**The mean nearest-neighbour distance, bulk modulus, formation energy and Young's modulus of crystals that contain phosphorus**

Using PET-OMat-S in UPET, I worked out the mean nearest-neighbour distance, bulk modulus, formation energy and Young's modulus for 8 crystals that contain phosphorus, and these calculated values make up the table below. The calculations say nothing about whether all these crystals can be made, and a number of them exist only on paper.

| crystal | mean nearest-neighbour distance (Å) | bulk modulus (GPa) | formation energy (eV/atom) | Young's modulus (GPa) |
|---|---|---|---|---|
| In3AsP2 (C222_1) | 2.60 | 54 | -0.23 | 74.3 |
| GaInBP3 (Imm2) | 2.25 | 88 | -0.08 | 124.2 |
| Co8As3P (Pm) | 2.26 | 165 | -0.23 | 146.9 |
| AlGa2AsP2 (I-4m2) | 2.41 | 72 | -0.45 | 111.2 |
| GaB3P4 (Amm2) | 2.03 | 125 | -0.20 | 225.1 |
| Ga4SbAs2P (Amm2) | 2.46 | 57 | -0.26 | 89.0 |
| FeMoPbP (Pm) | 2.43 | 90 | 0.06 | 113.4 |
| Al2In3P5 (R3m) | 2.45 | 67 | -0.36 | 91.1 |

In most cases a higher bulk modulus goes with a higher Young's modulus. Co8As3P goes against this. Its bulk modulus is higher than that of GaB3P4 (165 GPa against 125 GPa), yet its Young's modulus is lower (146.9 GPa against 225.1 GPa). The bulk modulus ranges from 54 GPa for In3AsP2 up to 165 GPa for Co8As3P. Averaged over the 3 crystals that contain indium, the bulk modulus is 70 GPa, compared with 102 GPa for the rest.